Calculations with r2SCAN in VASP give the maximum zone-centre phonon frequency without LO shift, density of states near the Fermi level, density and minimum optical phonon frequency of the 6 crystals that contain carbon shown in the table.

```
crystal  structure  max. phonon at Γ, no LO shift (cm⁻¹)  DOS within 0.2 eV of the Fermi level (states/eV per atom)  density (g/cm³)  min. optical phonon at Γ (cm⁻¹)
VC         WC type                                   512                                                      0.355              5.6                            468.4
V2CN        P4/mmm                                   610                                                      0.643              6.0                            206.6
TaNbC2      P4/mmm                                   594                                                      0.325             11.0                            178.0
GePb2C       P-4m2                                   431                                                      0.270              8.2                             48.0
TiC        WC type                                   418                                                      0.169              4.6                             23.9
MgNbC2      P4/mmm                                   596                                                      0.465              5.2                           -129.3
```

Reading down the density of states near the Fermi level column, the highest value is that of V2CN, 0.643 states/eV per atom, and the lowest value is that of TiC, 0.169 states/eV per atom. As a rule, though not without exception, a crystal with a higher density of states near the Fermi level also has a higher maximum zone-centre phonon frequency without LO shift. The trend does not hold for every pair. VC has the higher density of states near the Fermi level (0.355 states/eV per atom against 0.325 states/eV per atom), yet its maximum zone-centre phonon frequency without LO shift is lower than that of TaNbC2 (512 cm⁻¹ against 594 cm⁻¹).

In the table, a negative phonon frequency denotes an imaginary frequency. Its presence shows that the structure is not stable in this form.